**Selenium-doped crystals: gap between filled and empty levels and distance to the site's neighbours**

None of the values below were measured. The gap between filled and empty levels and distance to the site's neighbours of these 13 selenium-doped crystals were calculated with r2SCAN in the unnamed plane-wave code.

| crystal | crystal structure | defect | gap between filled and empty levels (eV) | mean distance to neighbours (Å) |
|---|---|---|---|---|
| GaIn3BiAs3 | Amm2 | Se-doped, cell of 32 atoms | 0.00 | 2.7807 |
| BaSrCd4P4 | C2/m | Se-doped, cell of 30 atoms | 0.00 | 2.8953 |
| YScPt2Bi2 | P-4m2 | Se-doped, cell of 24 atoms | 0.00 | 2.7998 |
| SiGe5N8 | Pm | Se-doped, cell of 28 atoms | 0.00 | 2.4756 |
| AlIn2As3 | P3m1 | Se-doped, cell of 48 atoms | 0.00 | 2.7371 |
| Ga4SnSb2Te | I-42m | Se-doped, cell of 32 atoms | 0.29 | 2.6220 |
| CdSiP2 | I-42d | Se-doped, cell of 32 atoms | 0.68 | 2.5107 |
| LiH3C3N3ClO3 | R3m | Se-doped, cell of 56 atoms | 0.77 | 2.1554 |
| CaTa4O11 | P6_322 | Se-doped, cell of 32 atoms | 2.38 | 2.5876 |
| Zn2BiSbO6 | R-3 | Se-doped, cell of 30 atoms | 2.76 | 2.5902 |
| Ba2LaTaO6 | R-3 | Se-doped, cell of 30 atoms | 3.01 | 2.6979 |
| MgAl2O4 | Cmcm | Se-doped, cell of 70 atoms | 4.19 | 2.2648 |
| BeO | P4_2/mnm | Se-doped, cell of 32 atoms | 5.85 | 2.0263 |

For gap between filled and empty levels, the 6 crystals that contain oxygen average 3.16 eV, against 0.14 eV for the others. Where the gap between filled and empty levels is larger, the distance to the site's neighbours is mostly smaller. The tendency has exceptions, among them Se-doped Ba2LaTaO6 and Se-doped SiGe5N8. Although the gap between filled and empty levels of Se-doped Ba2LaTaO6 is larger, at 3.01 eV against 0.00 eV, its distance to the site's neighbours is larger: 2.6979 Å against 2.4756 Å.